Maximum shift of a host atom and outward shift of the neighbours of sulfur vacancies: calculated values

This table contains 11 sulfur vacancies. For each, the maximum shift of a host atom and outward shift of the neighbours were calculated with PET-OMat-S+D3(BJ) in UPET 0.3.1.

```
crystal      crystal structure                                     defect  max. shift of a host atom (Å)  mean outward shift of neighbours (Å)
GaS                     P6_3mc  S vacancy (site 4 of 4), cell of 47 atoms                           0.28                                 -0.28
Zr2HfSe3S3                P3m1  S vacancy (site 1 of 3), cell of 35 atoms                           0.06                                  0.06
WSeS                     P-6m2  S vacancy (site 1 of 2), cell of 47 atoms                           0.06                                 -0.05
WTeS                         –         S vacancy, sheet, cell of 35 atoms                           0.09                                 -0.02
Zn3CdS4                   P3m1  S vacancy (site 2 of 4), cell of 31 atoms                           0.64                                 -0.17
ReTeS                    F-43m                S vacancy, cell of 23 atoms                           0.04                                 -0.02
ZrTiS4                    P3m1  S vacancy (site 3 of 4), cell of 23 atoms                           0.27                                  0.26
Ga4SeS3                   P3m1  S vacancy (site 2 of 3), cell of 31 atoms                           0.20                                 -0.20
Hf2Sn2Se5S3                 Pm  S vacancy (site 2 of 3), cell of 23 atoms                           0.44                                  0.08
W3MoS8                    Imm2  S vacancy (site 3 of 4), cell of 23 atoms                           0.04                                 -0.01
W5Se4S6                     Cm  S vacancy (site 5 of 6), cell of 29 atoms                           0.10                                 -0.02
```

The outward shift of the neighbours is largest for the S vacancy in ZrTiS4, at 0.26 Å, and smallest for the S vacancy in GaS, at -0.28 Å. No consistent trend connects the outward shift of the neighbours with the maximum shift of a host atom here.